**Calculated minimum optical phonon frequency, elastic constant C11 and elastic constant C12 for crystals that contain indium**

The table below lists the minimum optical phonon frequency, elastic constant C11 and elastic constant C12 of 9 crystals that contain indium, all calculated with PET-OMat-S in UPET 0.3.1.

| crystal | min. optical phonon at Γ (cm⁻¹) | C11 (GPa) | C12 (GPa) |
|---|---|---|---|
| TiInN2 (P4/mmm) | 42.3 | 366.10 | 118 |
| TiIn3C3 (P6_3/mmc) | -296.1 | 189.10 | 123 |
| Y4AlInN6 (P3m1) | 55.9 | 171.42 | 97 |
| Mn2In2N3Cl3 (P-6m2) | 32.0 | 114.70 | 104 |
| ZrMnInAu (P4mm) | 82.2 | 105.31 | 100 |
| In4NiAu (P4/mmm) | 68.7 | 95.03 | 40 |
| Ga3In4As7 (R3m) | 25.8 | 92.28 | 32 |
| Ga4In2Sb3As3 (P3m1) | 27.6 | 84.04 | 31 |
| In3Au2Pd (R3m) | 22.8 | 69.49 | 70 |

The elastic constant C12 runs from 31 GPa for Ga4In2Sb3As3 up to 123 GPa for TiIn3C3. Crystals with a higher elastic constant C11 mostly have a higher elastic constant C12 as well, though not in every case. Compare Ga3In4As7 and In3Au2Pd: Ga3In4As7 has an elastic constant C11 of 92.28 GPa and In3Au2Pd one of 69.49 GPa, so Ga3In4As7 has the higher elastic constant C11. Its elastic constant C12 is lower, though: 32 GPa for Ga3In4As7, 70 GPa for In3Au2Pd. The 3 crystals that contain nitrogen have a mean elastic constant C12 of 106 GPa, the others one of 66 GPa.

A negative number in the phonon table marks an imaginary frequency. That means the structure is not stable in this form. These results don't show whether each crystal can be made. Some have only been described on paper.